**Calculated densities for crystals that contain nitrogen**

Below are densities for 14 crystals that contain nitrogen. They come from calculations with revPBE, carried out in SIESTA 5.4.2. The mean atomic mass column comes from the formulas, not from the calculations.

```
crystal    structure  density (g/cm³)  mean atomic mass (u)
Li2AlCuN2     Pmn2_1             3.69                 22.07
NbN         wurtzite             6.62                 53.46
ZrSi4GeN8         Pm             3.75                 27.73
Zr5C2N3         C2/m             6.83                 52.22
Zr5HfN8         R-3m             6.40                 53.33
ZrHfN2         P-6m2            10.18                 74.43
ScN         P6_3/mmc             3.55                 29.48
Zn2InN          Cmcm             6.22                 64.90
Sc3GaN4        P-43m             3.80                 32.58
HfN         wurtzite            10.59                 96.25
MoN         wurtzite             7.58                 54.98
ZrHfN2F2       P-4m2             7.84                 55.95
NbCr3N4       P4/mmm             6.49                 38.12
V3N5            Cmcm             4.26                 27.86
```

Broadly, a higher density comes with a higher mean atomic mass in this table, although the pattern is not strict. Zr5C2N3 and Zn2InN go against this tendency. Zr5C2N3 has the higher density (6.83 g/cm³ against 6.22 g/cm³), yet its mean atomic mass is lower (52.22 u against 64.90 u). One might expect Zn2InN to be denser than Zr5C2N3, given its heavier atoms. It is less dense because its atoms take up more room: 17.32 Å³ per atom versus 12.69 Å³. With density being mean atomic mass over volume per atom, that is the full explanation. HfN has the highest density here, at 10.59 g/cm³, and ScN the lowest, at 3.55 g/cm³. Averaged over the 4 crystals that contain hafnium, the density is 8.75 g/cm³. For the rest it is 5.28 g/cm³.